Values of maximum zone-centre phonon frequency without LO shift, elastic constant C13, mean nearest-neighbour distance and elastic constant C11 obtained for crystals that contain silicon

Using UPET 0.3.1 with PET-OMat-S, the maximum zone-centre phonon frequency without LO shift, elastic constant C13, mean nearest-neighbour distance and elastic constant C11 were computed for 11 crystals that contain silicon. The table below summarises the results.

<table>
<tr><th>crystal</th><th>structure</th><th>max. phonon at Γ, no LO shift (cm⁻¹)</th><th>C13 (GPa)</th><th>mean nearest-neighbour distance (Å)</th><th>C11 (GPa)</th></tr>
<tr><td>TaSi2BiO8</td><td>I-4m2</td><td>1021</td><td>126.31</td><td>1.75</td><td>338</td></tr>
<tr><td>HgSiPN</td><td>P3m1</td><td>921</td><td>54.51</td><td>2.00</td><td>134</td></tr>
<tr><td>ZrSi2SnC2</td><td>P3m1</td><td>864</td><td>50.72</td><td>2.05</td><td>185</td></tr>
<tr><td>TaNbSiC</td><td>R3m</td><td>648</td><td>161.88</td><td>2.33</td><td>256</td></tr>
<tr><td>BeCdSi2P4</td><td>I-4</td><td>517</td><td>59.88</td><td>2.28</td><td>131</td></tr>
<tr><td>NiRuSi</td><td>P-62m</td><td>411</td><td>170.84</td><td>2.43</td><td>317</td></tr>
<tr><td>Ta4V6SiPb</td><td>P-3m1</td><td>406</td><td>137.75</td><td>2.62</td><td>257</td></tr>
<tr><td>CaMgSi2Ge2</td><td>R3m</td><td>398</td><td>27.62</td><td>2.62</td><td>113</td></tr>
<tr><td>Co2NiPtSi8</td><td>R3m</td><td>393</td><td>112.91</td><td>2.31</td><td>214</td></tr>
<tr><td>Pd2Si</td><td>P6_3/mmc</td><td>321</td><td>130.28</td><td>2.54</td><td>212</td></tr>
<tr><td>Pd4SiGe</td><td>P-6m2</td><td>288</td><td>120.57</td><td>2.57</td><td>199</td></tr>
</table>

No crystal in the table exceeded NiRuSi in elastic constant C13 (170.84 GPa), and none fell below CaMgSi2Ge2 (27.62 GPa). A higher elastic constant C13 was usually found in the crystals whose elastic constant C11 was higher. One exception was TaSi2BiO8, whose elastic constant C11 of 338 GPa was higher than the 256 GPa of TaNbSiC, while its elastic constant C13, 126.31 GPa, was lower than that of TaNbSiC, 161.88 GPa. For the 3 crystals in the table that contain tantalum, the elastic constant C13 averaged 141.98 GPa. The remaining crystals averaged 90.92 GPa.